## Results for crystals that contain tungsten: Fermi velocity and density of states near the Fermi level

For 13 crystals that contain tungsten, the table gives the Fermi velocity and density of states near the Fermi level. These are calculated values, obtained with PW91 in VASP.

| crystal | structure | mean Fermi velocity (×10⁵ m/s) | DOS within 0.2 eV of the Fermi level (states/eV per atom) |
|---|---|---|---|
| HfWC2 | R-3m | 6.0 | 0.3 |
| WP | NiAs type | 6.6 | 0.4 |
| ZrWN2 | R-3m | 6.0 | 0.5 |
| AlW | Cmmm | 7.1 | 0.5 |
| W2Mo | Fmmm | 7.2 | 0.5 |
| WMo2 | I4/mmm | 6.9 | 0.6 |
| NbW | Cmmm | 7.3 | 0.6 |
| ZrW2Mo | P2/m | 5.0 | 0.8 |
| Ta3W | P4/mmm | 5.5 | 1.1 |
| WP | rock salt | 5.0 | 1.1 |
| TiW | Cmmm | 4.0 | 1.4 |
| WP | zinc blende | 3.2 | 1.5 |
| Ti3W | P4/mmm | 2.9 | 1.8 |

As a rule, the density of states near the Fermi level is lower where the Fermi velocity is higher, with some exceptions. One exception is NbW, with a Fermi velocity of 7.3 ×10⁵ m/s and a density of states near the Fermi level of 0.6 states/eV per atom, compared with HfWC2, with a Fermi velocity of 6.0 ×10⁵ m/s and a density of states near the Fermi level of 0.3 states/eV per atom. Its Fermi velocity is higher, but its density of states near the Fermi level is higher. In this table, NbW has the highest Fermi velocity, at 7.3 ×10⁵ m/s, and Ti3W the lowest, at 2.9 ×10⁵ m/s.